This table contains 13 films that contain indium. Their ionisation energy and minimum direct gap were not taken from experiment but calculated with PBE in Quantum ESPRESSO.

| crystal | crystal structure | film | ionisation energy (eV) | minimum direct gap (eV) |
|---|---|---|---|---|
| In2BiSb(11-20) | R3m | 9.5 Å | 4.347 | 0.399 |
| ScInCu2O4(11-20) | P-3m1 | 5.0 Å | 4.386 | 0.544 |
| GaIn3Sb4(010) | Cm | 9.2 Å | 4.571 | 0.727 |
| In3Sb2As(100) | I-4m2 | 6.9 Å | 4.617 | 0.575 |
| Al2InSb3(11-20) | P3m1 | 9.0 Å | 4.783 | 1.193 |
| Al2In3SbAs4(11-20) | R3m | 6.5 Å | 5.011 | 0.439 |
| In5AsP4(100) | I-4m2 | 6.4 Å | 5.102 | 1.040 |
| CuInS2(11-20) | P3m1 | 3.9 Å | 5.140 | 1.051 |
| AlIn2N3(100) | – | 10 Å, In at the surface | 5.157 | 0.775 |
| Al2InN3(11-20) | P3m1 | 6.5 Å | 5.330 | 1.223 |
| AlGaInN3(100) | – | 10 Å, Ga at the surface | 5.533 | 1.026 |
| MgGaInO4(11-20) | R3m | 8.5 Å | 5.986 | 1.679 |
| AlInO3(11-20) | R3c | 5.2 Å | 6.356 | 1.504 |

For most crystals in the table, a higher ionisation energy is accompanied by a larger minimum direct gap. One deviation is found for AlIn2N3(100) and Al2InSb3(11-20). The ionisation energy is 5.157 eV for AlIn2N3(100) and 4.783 eV for Al2InSb3(11-20), while the minimum direct gap is 0.775 eV and 1.193 eV, so the minimum direct gap of AlIn2N3(100) is smaller despite its higher ionisation energy. An additional exception is observed when Al2In3SbAs4(11-20) is compared with GaIn3Sb4(010). The ionisation energy of Al2In3SbAs4(11-20) is higher (5.011 eV against 4.571 eV), whereas its minimum direct gap (0.439 eV) is smaller than that of GaIn3Sb4(010) (0.727 eV). Averaged over the 5 crystals that contain antimony, the minimum direct gap is 0.667 eV. For the other crystals the average is 1.105 eV.